Calculated band gap and effective electron mass of crystals that contain oxygen

The table lists the band gap and effective electron mass of 9 crystals that contain oxygen, all calculated with r2SCAN in GPAW.

```
crystal	structure	band gap (eV)	electron mass (mₑ)
Al2PbB2O7	R32	4.96	1.668
KLaHfTiO6	F-43m	2.86	0.670
BaSrHf2O6	I-42m	4.44	0.591
BaCaZrHfO6	F-43m	3.98	0.513
Ca2SO	P4/mmm	2.79	0.428
HfSnS3O	Cm	0.68	0.426
WO3	Cmcm	1.72	0.384
Zn2AgBO4	I-42m	0.93	0.300
SnO2	Pccn	1.24	0.218
```

Among these crystals, Al2PbB2O7 has the largest band gap, at 4.96 eV, while HfSnS3O has the smallest, at 0.68 eV. Where the effective electron mass is larger, the band gap is usually larger too. An exception is HfSnS3O against SnO2: HfSnS3O has the larger effective electron mass of the two (0.426 mₑ against 0.218 mₑ), yet its band gap of 0.68 eV is smaller than that of SnO2 (1.24 eV). Ca2SO and HfSnS3O have nearly the same effective electron mass (0.428 mₑ and 0.426 mₑ) but clearly different band gaps: 2.79 eV and 0.68 eV.